This table covers 8 crystals of space group P3m1 that contain sulfur. For each of them it gives the minimum optical phonon frequency, lattice parameter a and maximum zone-centre phonon frequency without LO shift. The values come from PW91 calculations run in SIESTA.

```
crystal,min. optical phonon at Γ (cm⁻¹),a (Å),"max. phonon at Γ, no LO shift (cm⁻¹)"
CdHgTeS,21.83,4.462,248.8
Cd3TeSeS,28.81,4.415,258.7
MgCdTeS,40.38,4.402,334.6
CdHgSeS,27.93,4.329,243.3
Hg2SeS,32.93,4.321,259.9
Mg3TeSeS,68.12,4.311,345.4
ZnCdSeS,51.49,4.144,287.2
ZnHgS2,35.06,4.028,329.6
```

The largest lattice parameter a in the table belongs to CdHgTeS, with 4.462 Å. The smallest belongs to ZnHgS2, with 4.028 Å. In most pairs of crystals, the one with the larger lattice parameter a has the lower minimum optical phonon frequency. MgCdTeS and Hg2SeS go against this tendency. MgCdTeS has the larger lattice parameter a, 4.402 Å against 4.321 Å. Yet its minimum optical phonon frequency is higher, 40.38 cm⁻¹ against 32.93 cm⁻¹. The lattice parameter a is almost equal for Hg2SeS and Mg3TeSeS, at 4.321 Å and 4.311 Å. The minimum optical phonon frequency is not. It is 32.93 cm⁻¹ for Hg2SeS and 68.12 cm⁻¹ for Mg3TeSeS.